Table of effective hole mass, formation energy and effective electron mass for crystals of space group R3m

For each of 12 crystals of space group R3m, the table records the effective hole mass, formation energy and effective electron mass as calculated with rVV10 in the unnamed plane-wave code.

| crystal | hole mass (mₑ) | formation energy (eV/atom) | electron mass (mₑ) |
|---|---|---|---|
| BiSbTeSe2 | 0.15 | -0.238 | 0.11 |
| GeSb2Te3Se | 0.18 | -0.132 | 0.13 |
| Ge4Se3S | 0.20 | -0.309 | 0.34 |
| Ge4SnTe4S | 0.29 | -0.209 | 0.25 |
| Sc2GeTe2S2 | 0.29 | -1.075 | 0.53 |
| Al2TeSe | 0.31 | -0.521 | 0.36 |
| Ge4PbTe4S | 0.34 | -0.221 | 0.23 |
| Ge4SeS3 | 0.41 | -0.373 | 0.34 |
| Sc2TeSe2 | 0.41 | -1.467 | 0.50 |
| GeAs2Te2S2 | 0.50 | -0.133 | 0.14 |
| InBiS3 | 0.65 | -0.568 | 0.24 |
| MoSe2 | 0.95 | -0.594 | 0.65 |

- In this table the highest formation energy belongs to GeSb2Te3Se (-0.132 eV/atom) and the lowest to Sc2TeSe2 (-1.467 eV/atom).
- As a rule, though not without exceptions, the crystals whose effective electron mass is larger have the lower formation energy.
- Compared with InBiS3, Ge4Se3S has the larger effective electron mass (0.34 mₑ against 0.24 mₑ) and yet the higher formation energy (-0.309 eV/atom against -0.568 eV/atom).